### Elastic constant C44, shear modulus, bulk modulus and volume per atom for a set of crystals of space group Fm-3m

The table below lists the elastic constant C44, shear modulus, bulk modulus and volume per atom of 9 crystals of space group Fm-3m, all calculated with WC in SIESTA.

| crystal | C44 (GPa) | shear modulus (GPa) | bulk modulus (GPa) | volume per atom (Å³) |
|---|---|---|---|---|
| HfVF6 | 6 | 29.2 | 84 | 16.352 |
| Cs2AgBiBr6 | 7 | 10.0 | 27 | 35.426 |
| Cs2InAgBr6 | 9 | 11.6 | 29 | 32.892 |
| Cs2AgAsBr6 | 9 | 12.6 | 30 | 31.964 |
| Sr2TiPbO6 | 53 | 70.5 | 153 | 13.480 |
| Ba2TiPbO6 | 83 | 89.4 | 150 | 14.150 |
| BaSrHf2O6 | 93 | 110.8 | 176 | 14.076 |
| TaFe3 | 111 | 86.7 | 232 | 12.472 |
| TiCu3 | 123 | 55.2 | 169 | 12.364 |

The volume per atom and the bulk modulus run roughly against each other: a larger volume per atom usually comes with a lower bulk modulus. The trend does not hold for BaSrHf2O6 and Sr2TiPbO6. With 14.076 Å³, BaSrHf2O6 has the larger volume per atom (against 13.480 Å³ for Sr2TiPbO6), but its bulk modulus is higher: 176 GPa against 153 GPa.